# Values of volume per atom and lattice parameter b in crystals of space group Cm that contain nitrogen

The table lists the volume per atom and lattice parameter b of 15 crystals of space group Cm that contain nitrogen, calculated with vdW-DF-cx in SIESTA.

```
crystal     volume per atom (Å³)  b (Å)
ScB2N3                      8.51   2.68
AlB2N3                      9.36   2.66
Sc2Al3InN6                 10.27   3.07
InB2N3                     10.74   2.64
Sc4AlInN6                  11.11   3.15
GaAlN2                     11.13   3.16
Zr2Hf2CN3                  11.99   3.24
Ta3NbN4O4                  13.48   3.87
TaNb3N4O4                  13.53   3.87
AlBSbN                     15.86   3.09
Ga2AsN                     17.07   3.61
AlGa2As2N                  18.79   3.78
AlInSbN                    20.08   3.26
GaInSbN                    20.61   3.31
In6Sb3PN2                  26.94   4.17
```

Crystals with a larger lattice parameter b generally have a larger volume per atom as well. One departure from the trend concerns Ta3NbN4O4 and AlInSbN. The lattice parameter b is 3.87 Å for Ta3NbN4O4 and 3.26 Å for AlInSbN, while the volume per atom is 13.48 Å³ and 20.08 Å³ respectively, so the volume per atom of Ta3NbN4O4 is smaller. Averaged over the 4 crystals that contain antimony, the volume per atom is 20.87 Å³, compared with 12.36 Å³ for the remaining entries. The lattice parameter b hardly distinguishes Zr2Hf2CN3 from AlInSbN, at 3.24 Å and 3.26 Å, whereas the volume per atom differs clearly: 11.99 Å³ against 20.08 Å³. Calculations of this kind do not establish whether all of these crystals can be synthesized, and some of them exist only as theoretical structures.